# Sheets that contain selenium: effective hole mass, electron affinity and effective electron mass

This table shows the effective hole mass, electron affinity and effective electron mass of 6 sheets that contain selenium. None of the values is measured: all were calculated in CP2K 2026.2 with LDA. The crystal structures were relaxed beforehand with PBE+D3(BJ), a different method from the one used for these values.

| crystal | form | hole mass (mₑ) | electron affinity (eV) | electron mass (mₑ) |
|---|---|---|---|---|
| ZnCd3Se4 | 2 layers | 0.53 | 4.7 | 0.220 |
| In2SeS | 2 layers | 2.37 | 5.2 | 0.169 |
| BiSbTe2Se | single layer | 0.26 | 4.6 | 0.093 |
| MoSe2 | 5 layers | 0.78 | 4.2 | 0.630 |
| GaSe | single layer | 2.96 | 4.1 | 0.146 |
| As2Se3 | 3 layers | 0.36 | 4.1 | 0.541 |

No clear connection between the electron affinity and the effective electron mass can be seen among the crystals listed.